## Calculated change in volume per atom, distance to the site's neighbours and density of states near the Fermi level of point defects in crystals that contain germanium

Using the unnamed code with r2SCAN, the change in volume per atom, distance to the site's neighbours and density of states near the Fermi level were calculated for 10 point defects in crystals that contain germanium, and the results are collected below.

```
crystal      crystal structure                      defect  change in volume (%)  mean distance to neighbours (Å)  DOS within 0.4 eV of the Fermi level (states/eV per atom)
Si3Ge3Sn2C2                 Cm  Ga-doped, cell of 30 atoms                 −1.97                             2.08                                                       0.09
Si7Ge4C                     Cm                    12.5% Ga                 −0.21                             2.36                                                       0.11
Si2GeSnC2                 P3m1                    16.7% Bi                  1.61                             2.38                                                       0.11
Ge11Sn5                   Pmm2  Ga-doped, cell of 32 atoms                 −1.61                             2.48                                                       0.11
LaIrGe3                   I4mm                    6.67% Ga                 −0.01                             2.61                                                       0.29
Ti2Ta2Si3Ge                 Pm  As-doped, cell of 32 atoms                 −0.06                             2.76                                                       0.51
Ti3WSi3Ge                   Pm                    16.7% Al                  0.38                             2.80                                                       0.51
Sc5Ge3                P6_3/mcm  Al-doped, cell of 32 atoms                  0.76                             3.00                                                       0.59
Fe3Ge                    Fm-3m  Al-doped, cell of 32 atoms                  0.08                             2.50                                                       0.79
V3Ge                     Pm-3n                    16.7% Mo                  2.12                             2.77                                                       1.02
```

Crystals with a higher density of states near the Fermi level tend to have a larger change in volume per atom as well. As-doped Ti2Ta2Si3Ge and Si2GeSnC2 with 16.7% Bi run against this tendency. The density of states near the Fermi level of As-doped Ti2Ta2Si3Ge is higher (0.51 states/eV per atom against 0.11 states/eV per atom), yet its change in volume per atom is smaller (−0.06 % against 1.61 %).